For 10 crystals of space group I4/mmm that contain tin, the density, mean nearest-neighbour distance and minimum optical phonon frequency given here were computed at the PBEsol level using the unnamed code. Unlike the other columns, the mean atomic mass is obtained from the formula rather than from the calculations.

```
crystal	density (g/cm³)	mean nearest-neighbour distance (Å)	mean atomic mass (u)	min. optical phonon at Γ (cm⁻¹)
LaScSn	5.9	3.1354	100.86	62.3
CuAuSn	11.8	2.6673	126.41	40.5
InAg4Sn2Sb	8.2	2.8166	113.19	-42.7
CaCu2Sn2	6.4	2.7241	80.92	-43.1
Ge2SnSe3	6.0	2.7473	83.48	-76.5
Ge2SnTe3	6.5	2.9449	107.80	-79.9
Ni4Sn2BiSb	9.3	2.5812	100.37	-91.1
Ge2SnS3	4.8	2.6164	60.02	-96.3
In2Sn3O6	6.7	2.1460	61.98	-160.9
Zn2Sn3O5	6.1	2.0661	56.69	-367.3
```

There is a general tendency for the minimum optical phonon frequency to increase along with the mean nearest-neighbour distance, with some departures from it. A case that does not fit is the comparison of Ge2SnTe3 (mean nearest-neighbour distance 2.9449 Å, minimum optical phonon frequency -79.9 cm⁻¹) with CuAuSn (mean nearest-neighbour distance 2.6673 Å, minimum optical phonon frequency 40.5 cm⁻¹), where the larger mean nearest-neighbour distance is accompanied by a lower minimum optical phonon frequency. Of all entries, LaScSn shows the highest minimum optical phonon frequency (62.3 cm⁻¹). At the other end stands Zn2Sn3O5, with -367.3 cm⁻¹. No consistent direction of the minimum optical phonon frequency is seen down the group: Ge2SnS3 -96.3 cm⁻¹, Ge2SnSe3 -76.5 cm⁻¹, Ge2SnTe3 -79.9 cm⁻¹. Negative entries in the phonon frequency table should be read as imaginary frequencies, and they indicate that the structure is not stable in this form.